Comparing static permittivity, maximum zone-centre phonon frequency without LO shift, elastic constant C33 and Young's modulus across crystals that contain oxygen

In this section we compare 13 crystals that contain oxygen. With PBEsol in VASP, we calculate their static permittivity, maximum zone-centre phonon frequency without LO shift, elastic constant C33 and Young's modulus, which the table lists.

| crystal | static relative permittivity | max. phonon at Γ, no LO shift (cm⁻¹) | C33 (GPa) | Young's modulus (GPa) |
|---|---|---|---|---|
| HfSi2SnO8 (I-4m2) | 12 | 999 | 463.1 | 260 |
| Zr2HfPb3O9 (P3m1) | 49 | 783 | 190.3 | 153 |
| ZrO2 (P4_2/nmc) | 50 | 641 | 311.6 | 203 |
| MgSiO3 (R-3c) | 20 | 1043 | 149.4 | 150 |
| Ce2SnO6 (P-3m1) | 26 | 512 | 246.9 | 187 |
| SrCaO2 (P-6m2) | 14 | 496 | 270.1 | 133 |
| GaBiSO6 (P312) | 31 | 730 | 221.0 | 188 |
| LiNbO3 (R-3) | 22 | 774 | 125.4 | 104 |
| TiO2 (I4_1/amd) | 49 | 621 | 192.2 | 156 |
| LiNO3 (R-3c) | 7 | 1410 | 69.8 | 71 |
| AlNO4 (P3_221) | 8 | 1047 | 213.7 | 95 |
| ZrHfO4 (I4_1/a) | 55 | 699 | 324.1 | 202 |
| La2CdSiO6 (R-3) | 26 | 713 | 263.8 | 121 |

Most crystals follow one pattern here: the higher the Young's modulus, the higher the elastic constant C33. Compared with La2CdSiO6, TiO2 goes against the trend. It has a higher Young's modulus, 156 GPa instead of 121 GPa, and still its elastic constant C33 of 192.2 GPa is lower than the 263.8 GPa of La2CdSiO6. Likewise, MgSiO3 does not follow the tendency when we compare it with AlNO4. Its Young's modulus is higher, 150 GPa against 95 GPa, but its elastic constant C33 is lower, 149.4 GPa against 213.7 GPa.